**Crystals that contain tin compared by volume per atom and density**

The 10 crystals that contain tin in this table are compared by volume per atom and density. The calculations used SevenNet-0 and were run in SevenNet. The mean atomic mass is obtained from the formula alone and is not an outcome of the calculations.

```
crystal           mean atomic mass (u)  volume per atom (Å³)  density (g/cm³)
SnSiO4 (Pc)                         35                18.517             3.15
CuSn2O3 (Cmm2)                      58                17.892             5.40
MgSnO2 (Pmmn)                       44                14.940             4.86
Ni4Cu5Sn3 (P3m1)                    76                13.670             9.20
MgSnO3 (C2/m)                       38                12.752             4.97
Zn2SnO3 (I4/mmm)                    50                12.686             6.49
LiAlSn2O6 (Pmm2)                    37                12.509             4.88
GeSn3O8 (Immm)                      46                11.880             6.49
HfSnO4 (I4_1/a)                     60                11.645             8.58
Al2SnO5 (Cmcm)                      32                11.331             4.63
```

Of the crystals listed, Ni4Cu5Sn3 has the highest density, 9.20 g/cm³, and SnSiO4 has the lowest, 3.15 g/cm³. In most of the table, where the mean atomic mass is higher, the density is higher as well.

CuSn2O3 and GeSn3O8 run against this tendency. Although the mean atomic mass of CuSn2O3 is higher, 58 u as against 46 u, its density (5.40 g/cm³) is lower than that of GeSn3O8 (6.49 g/cm³). Although its atoms are heavier on average, CuSn2O3 is the less dense of the two. Its atoms take up more room, 17.892 Å³ compared with 11.880 Å³ for GeSn3O8. Since density is mean atomic mass over volume per atom, this difference in volume decides the result.